This table records the volume per atom and bulk modulus obtained for 15 crystals that contain silver. All values were calculated with PET-MAD-S 1.6 in UPET. Whether each of these crystals can actually be made was not shown by the calculations. Some of them exist only on paper.

```
crystal	volume per atom (Å³)	bulk modulus (GPa)
InAgB4C4 (P2/m)	10.78	139.27
Cu5AgSn2 (Pm)	14.87	107.05
Cu2AgSn (Heusler)	15.66	104.09
AgAsF4 (Cmmm)	15.91	57.84
AlAg (P-6m2)	16.67	89.80
Ag6SnBi (Pmm2)	19.72	83.60
Al2CuAgS4 (I-4)	19.76	73.62
CsAgF2 (P4/mmm)	21.22	38.74
LiAg3Br4 (C2/m)	23.42	39.67
ScAgS2 (I-42d)	24.19	56.05
KSc2AgSe4 (P2/m)	24.23	47.77
GaAgSe2 (I-42d)	24.87	53.13
Na2AgSb (Cmcm)	26.14	24.26
BaAgAs (P6_3/mmc)	27.78	50.33
NaAg3I4 (P-43m)	37.35	22.46
```

The calculated volume per atom was largest for NaAg3I4 (37.35 Å³) and smallest for InAgB4C4 (10.78 Å³). A higher bulk modulus generally went together with a smaller volume per atom. GaAgSe2 and CsAgF2 did not follow this tendency. GaAgSe2 had the higher bulk modulus of the two (53.13 GPa against 38.74 GPa), but its volume per atom of 24.87 Å³ was larger than the 21.22 Å³ of CsAgF2.